Table of work function and density of states near the Fermi level for films with (010) faces

The table lists the work function and density of states near the Fermi level of 13 films with (010) faces, calculated with r2SCAN in the unnamed code. Relaxation of the crystal structures had been done with LDA before the present calculations.

| crystal | crystal structure | film | work function (eV) | DOS within 0.2 eV of the Fermi level (states/eV per atom) |
|---|---|---|---|---|
| TiVO4(010) | Cmmm | 9.7 Å | 5.37 | 0.266 |
| Ir5Ru(010) | C2/m | 12.1 Å | 4.91 | 1.084 |
| NiPdSi2(010) | P2_1/m | 10.1 Å | 4.85 | 0.338 |
| Pt2SiGe(010) | Pmc2_1 | 11.9 Å | 4.67 | 0.385 |
| Ta2AsP(010) | Imm2 | 5.0 Å | 4.59 | 0.781 |
| Cu2AgSn(010) | P2_1/m | 4.3 Å | 4.55 | 0.501 |
| Al2CoCu(010) | Cmmm | 9.8 Å | 4.55 | 0.720 |
| WSiGe(010) | Cmmm | 4.0 Å | 4.52 | 0.909 |
| FeCo2Pt(010) | C2/m | 7.7 Å | 4.40 | 0.872 |
| NiPdGe2(010) | Pmc2_1 | 17.8 Å | 4.29 | 0.374 |
| NiAuSn8(010) | C222 | 17.1 Å | 4.16 | 0.402 |
| Ti6C5N(010) | C2/m | 4.5 Å | 4.03 | 0.465 |
| Ti2CoCu(010) | P2_1/m | 6.0 Å | 3.45 | 0.759 |

The density of states near the Fermi level does not follow the work function in any recognisable way within this table.